## Calculated maximum shift of a host atom, maximum gap near the Fermi level and outward shift of the neighbours of point defects in crystals that contain arsenic

Calculated values of the maximum shift of a host atom, maximum gap near the Fermi level and outward shift of the neighbours follow for 8 point defects in crystals that contain arsenic. The method is GFN1-xTB, and the program is tblite 0.8.0.

```
crystal   crystal structure                                              defect  max. shift of a host atom (Å)  max. gap near the Fermi level (eV)  mean outward shift of neighbours (Å)
B5AsP2N2                 Cm     P-on-B antisite (site 3 of 5), cell of 40 atoms                          0.412                                1.61                                  0.20
B2AsN                 P-4m2                  As-on-N antisite, cell of 32 atoms                          0.326                                1.85                                  0.32
GaB5As6                Pmm2    B-on-As antisite (site 3 of 4), cell of 24 atoms                          0.250                                0.29                                 −0.24
B3AsP2                I-4m2  B vacancy (next to 2 As and 2 P), cell of 29 atoms                          0.233                                1.04                                 −0.18
BAs                       –           As-on-B antisite, sheet, cell of 32 atoms                          0.226                                0.78                                  0.02
AlB5As6                  Pm           B vacancy (site 4 of 5), cell of 23 atoms                          0.206                                0.25                                 −0.14
B5SbAs4                 R3m           B vacancy (site 3 of 5), cell of 29 atoms                          0.148                                0.37                                 −0.15
B6AsP5                   Cm    As-on-P antisite (site 5 of 5), cell of 36 atoms                          0.046                                1.89                                  0.04
```

Crystals with a larger maximum gap near the Fermi level mostly have a larger outward shift of the neighbours as well. An exception: the B vacancy in B3AsP2, with a larger maximum gap near the Fermi level than the B vacancy in AlB5As6 (1.04 eV against 0.25 eV), has an outward shift of the neighbours of −0.18 Å, which is smaller than the −0.14 Å of the B vacancy in AlB5As6. Highest value of maximum gap near the Fermi level: the As-on-P antisite in B6AsP5, 1.89 eV. Lowest value: the B vacancy in AlB5As6, 0.25 eV. Mean maximum gap near the Fermi level: 1.51 eV for the 3 crystals that contain phosphorus, 0.71 eV for the rest.